### Calculated densities of states near the Fermi level of crystals that contain hafnium

We calculated the densities of states near the Fermi level of 9 crystals that contain hafnium with r2SCAN-L in VASP, and the table summarizes the results. We took the structures as relaxed with r2SCAN and did not relax them again. The mean atomic mass in the table is not a result of the calculations. It follows directly from the formula.

| crystal | mean atomic mass (u) | DOS within 0.2 eV of the Fermi level (states/eV per atom) |
|---|---|---|
| HfTi5Sn4 (P4/m) | 89.3 | 0.907 |
| ZrHfNbN3 (P3m1) | 67.4 | 0.349 |
| HfNb2MoC4 (C2/m) | 63.5 | 0.436 |
| HfTiSi3Ge (C2) | 63.9 | 0.336 |
| Hf3C2N (P-3m1) | 95.6 | 0.155 |
| Hf4CN (Cmmm) | 123.3 | 0.433 |
| HfTiNbN3 (P3m1) | 60.2 | 0.393 |
| HfNbAlN3 (P3m1) | 56.7 | 0.176 |
| Hf2Ge (I4/mcm) | 143.2 | 0.393 |

Sorting the table by density of states near the Fermi level does not bring the mean atomic mass into any recognizable order. With densities of states near the Fermi level of 0.436 states/eV per atom and 0.433 states/eV per atom, HfNb2MoC4 and Hf4CN are hardly different in this respect. Their mean atomic masses, 63.5 u and 123.3 u, are clearly apart.